Hydrogen interstitials: maximum gap near the Fermi level and defect formation energy

The maximum gap near the Fermi level and defect formation energy given here for 13 hydrogen interstitials are computed values. They come from PBE+D3(BJ) calculations carried out with Quantum ESPRESSO 7.5.

```
crystal   crystal structure                            defect  max. gap near the Fermi level (eV)  defect formation energy (eV)
BiF5                   I4/m  H interstitial, cell of 25 atoms                                 3.6                        −1.889
BiSeBr                 Pnma  H interstitial, cell of 25 atoms                                 1.3                         1.221
CdHgI4                P-4m2  H interstitial, cell of 25 atoms                                 1.4                         1.577
Sb2SeSI2             Pmn2_1  H interstitial, cell of 25 atoms                                 1.1                         1.146
BiSCl                  Pnma  H interstitial, cell of 25 atoms                                 1.5                         1.057
ZnSiN2                  R3m  H interstitial, cell of 29 atoms                                 0.9                         1.451
InAgI4                 P2/m  H interstitial, cell of 25 atoms                                 1.2                         1.028
Pb2I3Cl                P3m1  H interstitial, cell of 37 atoms                                 1.8                         2.106
ZnO               rock salt  H interstitial, cell of 33 atoms                                 0.6                         1.953
LaIO                 P4/nmm  H interstitial, cell of 25 atoms                                 3.1                         2.710
GaInSeS                 R3m  H interstitial, cell of 29 atoms                                 0.4                         1.295
Sn2SeS3                P3m1  H interstitial, cell of 25 atoms                                 0.4                         0.593
SnSeS                  P3m1  H interstitial, cell of 37 atoms                                 0.6                         0.503
```

Averaged over the 5 crystals that contain selenium, the maximum gap near the Fermi level is 0.8 eV. Averaged over the rest, it is 1.8 eV. Knowing the defect formation energy of a crystal in this table does not help predict its maximum gap near the Fermi level. Only neutral defects are included. Their energies assume that atoms are exchanged with the pure elements.